# Calculated density of states near the Fermi level, formation energy, density and mean nearest-neighbour distance for crystals of space group P4/mmm that contain molybdenum

Values of density of states near the Fermi level, formation energy, density and mean nearest-neighbour distance were calculated for 9 crystals of space group P4/mmm that contain molybdenum using LDA in SIESTA 5.4.2 and are tabulated here.

\begin{tabular}{lrrrr}
\hline
crystal & DOS within 0.2 eV of the Fermi level (states/eV per atom) & formation energy (eV/atom) & density (g/cm³) & mean nearest-neighbour distance (Å) \\
\hline
TaW2Mo & 0.377 & -0.091 & 17.01 & 2.7338 \\
InMo3 & 0.657 & 0.258 & 10.16 & 2.7232 \\
WMoSi4 & 0.083 & -0.521 & 8.27 & 2.5781 \\
V3Mo & 1.390 & -0.067 & 7.80 & 2.5814 \\
Al2CoMo & 0.599 & -0.383 & 6.77 & 2.4833 \\
NbMoSi4 & 0.238 & -0.576 & 6.10 & 2.6160 \\
ReMoO6 & 0.152 & -2.179 & 5.94 & 1.8627 \\
TiMoSi4 & 0.331 & -0.554 & 5.31 & 2.5977 \\
MoSeO6 & 0.559 & -1.050 & 4.20 & 1.8768 \\
\hline
\end{tabular}

The formation energy mostly increases along with the density, with some exceptions. TaW2Mo is an exception to this: its density is higher than that of InMo3 (17.01 g/cm³ against 10.16 g/cm³), yet its formation energy is lower (−0.091 eV/atom against 0.258 eV/atom). Across the table, InMo3 is at the top end of the formation energy range with 0.258 eV/atom, and ReMoO6 is at the bottom end with −2.179 eV/atom.